Calculated mean nearest-neighbour distance, birefringence and lattice parameter c of crystals with the rutile structure

In this section I turn to 13 crystals with the rutile structure. Their mean nearest-neighbour distance, birefringence and lattice parameter c, as listed below, come from calculations with PBE that I carried out in VASP.

| crystal | mean nearest-neighbour distance (Å) | birefringence, extraordinary less ordinary index | c (Å) |
|---|---|---|---|
| SrCl2 | 2.9196 | 0.034 | 4.502 |
| PbCl2 | 2.9200 | 0.047 | 4.461 |
| CaCl2 | 2.7607 | 0.030 | 4.197 |
| MgCl2 | 2.4986 | 0.012 | 3.730 |
| CaF2 | 2.2768 | 0.035 | 3.592 |
| CdF2 | 2.2608 | 0.042 | 3.565 |
| ZnCl2 | 2.4022 | 0.072 | 3.543 |
| HfO2 | 2.0947 | 0.136 | 3.224 |
| ZnF2 | 2.0666 | 0.033 | 3.185 |
| MgF2 | 2.0097 | 0.012 | 3.084 |
| MgH2 | 1.9405 | 0.010 | 3.008 |
| SiO2 | 1.7752 | 0.048 | 2.693 |
| BeF2 | 1.7025 | 0.013 | 2.539 |

The largest mean nearest-neighbour distance in the table belongs to PbCl2 and the smallest to BeF2. By and large, mean nearest-neighbour distance and lattice parameter c move in the same direction in this table. Consider PbCl2 and SrCl2. The mean nearest-neighbour distance is 2.9200 Å for PbCl2 and 2.9196 Å for SrCl2, so PbCl2 has the larger mean nearest-neighbour distance. Its lattice parameter c, however, is smaller: 4.461 Å, as against 4.502 Å. Along MgCl2 2.4986 Å, CaCl2 2.7607 Å, SrCl2 2.9196 Å, with one element replaced by the next one down its group each time, the mean nearest-neighbour distance increases without interruption.